## Crystals that contain potassium and their elastic constant C12, elastic constant C11, shear modulus and Poisson's ratio

For 15 crystals that contain potassium, we calculated the elastic constant C12, elastic constant C11, shear modulus and Poisson's ratio with PET-MAD-S 1.6 as implemented in UPET.

\begin{tabular}{lrrrrr}
\hline
crystal & structure & C12 (GPa) & C11 (GPa) & shear modulus (GPa) & Poisson's ratio \\
\hline
K2TaVO6 & P4/mmm & 83.3 & 403 & 129.49 & 0.2183 \\
KHfPBr2 & P-6m2 & 61.1 & 67 & 10.57 & 0.3837 \\
KTiS2 & P-3m1 & 40.2 & 107 & 36.81 & 0.2490 \\
KB6 & Pm-3m & 27.7 & 277 & 90.94 & 0.1775 \\
K2MgF4 & I4/mmm & 27.0 & 110 & 30.73 & 0.2615 \\
K4PCl & P-6m2 & 26.0 & 33 & 6.90 & 0.3068 \\
KAlF4 & I-4m2 & 25.8 & 49 & 11.09 & 0.3170 \\
KYS2 & R-3m & 23.6 & 98 & 31.39 & 0.2232 \\
K2AgF4 & I4/mmm & 21.4 & 71 & 15.66 & 0.3438 \\
K2PtF4 & P4/mmm & 16.9 & 46 & 12.61 & 0.2868 \\
KAgI2 & P-3m1 & 16.2 & 31 & 7.14 & 0.3507 \\
K2PdF4 & P4/mmm & 12.6 & 50 & 13.49 & 0.2738 \\
K4PdPt & R-3m & 11.8 & 26 & 7.38 & 0.3078 \\
K3SI & R3 & 8.9 & 20 & 6.03 & 0.2924 \\
K2SnPbH6 & P4/mmm & 5.3 & 66 & 14.05 & 0.2689 \\
\hline
\end{tabular}

A higher Poisson's ratio generally goes with a lower shear modulus, although not in every case. KHfPBr2 and K3SI run against this tendency. KHfPBr2 has the higher Poisson's ratio of the two (0.3837 against 0.2924), yet its shear modulus is higher (10.57 GPa against 6.03 GPa). The highest Poisson's ratio in the table belongs to KHfPBr2, at 0.3837, and the lowest Poisson's ratio to KB6, at 0.1775.